Below are minimum direct gap, mean nearest-neighbour distance and ionisation energy of 13 single layers, calculated with rev-vdW-DF2 using VASP 6.6.1.

\begin{tabular}{lrrr}
\hline
crystal & minimum direct gap (eV) & mean nearest-neighbour distance (Å) & ionisation energy (eV) \\
\hline
BP & 0.93 & 1.8527 & 5.254 \\
AsN & 1.88 & 1.9073 & 5.286 \\
NiPtO4 & 0.55 & 1.9225 & 7.593 \\
PtSnP2Se6 & 0.98 & 2.3008 & 5.600 \\
ZrNCl & 2.13 & 2.3395 & 6.853 \\
ZrS3 & 1.18 & 2.3479 & 6.143 \\
W2SeS3 & 1.79 & 2.4338 & 5.722 \\
PtSe2 & 1.49 & 2.5234 & 5.857 \\
WMo2Se6 & 1.52 & 2.5381 & 5.465 \\
In2SeS & 1.71 & 2.5751 & 6.349 \\
ZrHf2Se6 & 0.57 & 2.6748 & 5.696 \\
CdPbBr4 & 3.27 & 2.8561 & 6.944 \\
PbBi2Te4 & 1.26 & 3.1428 & 5.582 \\
\hline
\end{tabular}

PbBi2Te4 has the largest mean nearest-neighbour distance (3.1428 Å), BP the smallest (1.8527 Å). In this set, the mean nearest-neighbour distance shows no clear trend with the minimum direct gap.